**Fermi velocity and maximum zone-centre phonon frequency without LO shift for a set of crystals that contain magnesium**

We report the Fermi velocity and maximum zone-centre phonon frequency without LO shift of 7 crystals that contain magnesium, calculated at the PBEsol level with the unnamed code.

```
crystal                mean Fermi velocity (×10⁵ m/s)  max. phonon at Γ, no LO shift (cm⁻¹)
MgW (Cmmm)                                        5.0                                 291.0
Mg2AgPd (P4/mmm)                                  9.5                                 286.1
MgCuO2 (R-3m)                                     1.3                                 490.7
Mg3Mn (Cu3Au type)                                4.7                                 295.4
LiMgBi (half-Heusler)                             6.5                                 367.4
MgCrO2 (R-3m)                                     3.1                                 527.5
MgNb (CsCl type)                                  3.5                                 301.2
```

- With 527.5 cm⁻¹, the maximum zone-centre phonon frequency without LO shift of MgCrO2 is the highest in the set. At the other end, Mg2AgPd has 286.1 cm⁻¹.
- A higher maximum zone-centre phonon frequency without LO shift mostly goes with a lower Fermi velocity, though not in every case.
- Compared with Mg3Mn, LiMgBi has a higher maximum zone-centre phonon frequency without LO shift (367.4 cm⁻¹ versus 295.4 cm⁻¹) and yet a higher Fermi velocity (6.5 ×10⁵ m/s versus 4.7 ×10⁵ m/s).
- For MgW and Mg2AgPd, the maximum zone-centre phonon frequencies without LO shift almost coincide at 291.0 cm⁻¹ and 286.1 cm⁻¹, while the Fermi velocities are 5.0 ×10⁵ m/s and 9.5 ×10⁵ m/s.